### Volume per atom, density and density of states near the Fermi level of crystals that contain indium

This table gives calculated volume per atom, density and density of states near the Fermi level for 13 crystals that contain indium. The method is LDA, and the calculations were done in VASP. The mean atomic mass is not a calculated result. It follows from the chemical formula.

```
crystal             volume per atom (Å³)  density (g/cm³)  DOS within 0.2 eV of the Fermi level (states/eV per atom)  mean atomic mass (u)
TiInO3 (R3c)                      11.010            6.355                                                      0.558                 42.14
InCu6Sn (P-6m2)                   13.307            9.590                                                      0.289                 76.85
TiInCu2 (Heusler)                 14.184            8.481                                                      0.473                 72.44
InCu3O2 (R-3m)                    14.796            6.312                                                      0.087                 56.24
InCuPd (P3m1)                     14.973           10.527                                                      0.354                 94.93
InPd3 (Cu3Au type)                15.264           11.806                                                      0.783                108.52
TaInRu2 (Heusler)                 15.361           13.456                                                      0.149                124.48
In2CO (P3m1)                      15.914            6.721                                                      0.189                 64.41
Li5InTl (R3m)                     16.908            4.965                                                      0.328                 50.56
Hf3Ga3In2 (P-6m2)                 19.198           10.534                                                      0.560                121.78
In3Ag2Au (Amm2)                   19.346           10.831                                                      0.294                126.19
Zr3Ga3In2 (P-6m2)                 19.701            7.506                                                      0.600                 89.06
Lu3In2As5 (C2/m)                  22.099            8.485                                                      0.220                112.92
```

The density of states near the Fermi level and the density show no clear relation in this table. The density of states near the Fermi level alone does not settle the density. TiInO3 and Hf3Ga3In2 are close in density of states near the Fermi level (0.558 states/eV per atom, 0.560 states/eV per atom) yet differ clearly in density (6.355 g/cm³, 10.534 g/cm³).